Table of band gaps, crystals of space group Imm2 that contain arsenic

Calculations with LDA in SIESTA 5.4.2 gave band gaps for 10 crystals of space group Imm2 that contain arsenic. The results are listed below. The structures used here come from a relaxation with PBE. That step came first. The mean atomic mass is not a calculated result. It follows from the formula.

```
crystal     mean atomic mass (u)  band gap (eV)
Ta2AsP                       117           0.00
BaSrAs                       100           0.00
AlIn2SbAs2                    88           0.00
In3AsP2                       80           0.00
AlGaInAs3                     73           0.17
Al3SbAs2                      59           1.09
Al2GaAs3                      58           1.10
Ga7AsP6                       53           1.24
Al2GaAs2N                     48           0.00
Al3AsP2                       36           1.38
```

Where the mean atomic mass is higher, the band gap is mostly smaller. Compare AlGaInAs3 and Al2GaAs2N. For AlGaInAs3, the mean atomic mass is 73 u, for Al2GaAs2N it is 48 u. So the mean atomic mass of AlGaInAs3 is higher. But the band gap of AlGaInAs3, 0.17 eV, is larger than that of Al2GaAs2N, 0.00 eV.